**Survey of minimum direct gaps in crystals that contain arsenic**

Using SIESTA with WC, we computed the minimum direct gaps for a set of 19 crystals that contain arsenic, listed in the table that follows. All calculations start from structures relaxed earlier with PBEsol. Unlike the other columns, the mean atomic mass is taken straight from the formula.

| crystal | structure | minimum direct gap (eV) | mean atomic mass (u) |
|---|---|---|---|
| CaCd2As2 | P-3m1 | 0.37 | 82.95 |
| AlAs | wurtzite | 1.84 | 50.95 |
| AlAs | zinc blende | 2.01 | 50.95 |
| NaSrAs | P-62m | 0.93 | 61.84 |
| Al5As3P2 | I-4m2 | 1.50 | 42.16 |
| K2GeAs2 | Ibam | 0.91 | 60.13 |
| MgSiAs2 | I-42d | 1.21 | 50.56 |
| BaCdAsF | P4/nmm | 1.02 | 85.92 |
| Ga5SbAs2P2 | Imm2 | 0.46 | 68.22 |
| InSbAsN | R3m | 0.25 | 81.38 |
| Ga6Sb2As3P | P1 | 0.22 | 76.47 |
| BaGa2As2 | P2_1/c | 1.37 | 85.32 |
| Tl3AsSe3 | R3m | 0.31 | 132.14 |
| AlGa2AsP2 | P3m1 | 1.48 | 50.55 |
| Al3As2P | P3m1 | 2.23 | 43.63 |
| PtAs2 | Pa-3 | 0.93 | 114.97 |
| CaGa2As2 | P2_1/c | 1.20 | 65.87 |
| AlGa2Sb2As | Imm2 | 0.23 | 80.81 |
| Ca4As2O | I4/mmm | 1.44 | 46.59 |

The minimum direct gap spans from 0.22 eV for Ga6Sb2As3P up to 2.23 eV for Al3As2P. Sorting the table by mean atomic mass shows that the minimum direct gap mostly goes the other way, so a higher mean atomic mass tends to go with a smaller minimum direct gap. Compare BaGa2As2 with K2GeAs2: the mean atomic mass is higher for BaGa2As2 (85.32 u against 60.13 u), while the minimum direct gap is larger (1.37 eV against 0.91 eV). Calculations like these don't tell us whether all of these crystals can actually be made, and some of them exist only on paper.